This table gives calculated mean nearest-neighbour distance, work function, net spin moment per atom and density of states near the Fermi level for 11 films with (10-10) faces. The calculations used PBEsol and were run in the unnamed code.

| crystal | crystal structure | film | mean nearest-neighbour distance (Å) | work function (eV) | net moment per atom (μB) | DOS within 0.2 eV of the Fermi level (states/eV per atom) |
|---|---|---|---|---|---|---|
| Zr2MoN3(10-10) | – | 8 Å, Mo at the surface | 2.18 | 3.88 | 0.1 | 0.55 |
| FeNi(10-10) | R-3m | 5.7 Å | 2.41 | 4.70 | 1.7 | 1.12 |
| MnPdGe(10-10) | P-62m | 4.1 Å | 2.54 | 4.51 | 1.3 | 0.60 |
| Ba2TiMnSe6(10-10) | – | 12 Å, Se at the surface | 2.61 | 4.08 | 0.3 | 0.30 |
| Co(10-10) | hcp | 8.5 Å | 2.41 | 4.87 | 1.7 | 0.93 |
| TiCoGe(10-10) | P-62m | 10.5 Å | 2.43 | 4.07 | 0.1 | 0.90 |
| Co3Ni2Ir(10-10) | P-3m1 | 6.6 Å | 2.40 | 4.88 | 1.1 | 1.51 |
| FePd(10-10) | R-3m | 4.6 Å | 2.46 | 4.71 | 1.7 | 0.77 |
| HfMnGe(10-10) | P-62m | 5.7 Å | 2.52 | 3.81 | 0.7 | 0.92 |
| CrFe2(10-10) | P-3m1 | 13.7 Å | 2.37 | 4.56 | 1.3 | 1.04 |
| CdCoO2(10-10) | R-3m | 4.4 Å | 1.97 | 4.63 | 0.6 | 0.61 |

As a rule, though with some exceptions, the net spin moment per atom is larger for crystals whose work function is larger. Compared with FeNi(10-10), Co3Ni2Ir(10-10) has a larger work function (4.88 eV versus 4.70 eV) but a smaller net spin moment per atom (1.1 μB versus 1.7 μB), contrary to the general pattern. Taken as a group, the 3 crystals that contain iron average 1.6 μB in net spin moment per atom. The others average 0.7 μB.